The density and minimum direct gap of crystals of space group P6_3/mmc as calculated

Listed here are the density and minimum direct gap of 11 crystals of space group P6_3/mmc, each value calculated with PBEsol in VASP.

```
crystal     density (g/cm³)  minimum direct gap (eV)
LiH                    0.72                      2.8
LiS                    2.05                      1.1
K2CO3                  2.34                      3.4
RbScO2                 4.14                      1.1
LiGaO2                 4.16                      2.9
SrIn2P2                4.89                      0.3
Ba3SrNb2O9             5.59                      3.4
YTlS2                  5.93                      2.4
AlInCd2O5              6.04                      0.2
AgBiO2                 7.98                      1.6
HfPbO3                10.00                      2.9
```

The minimum direct gap and the density do not appear to be related in any clear way here.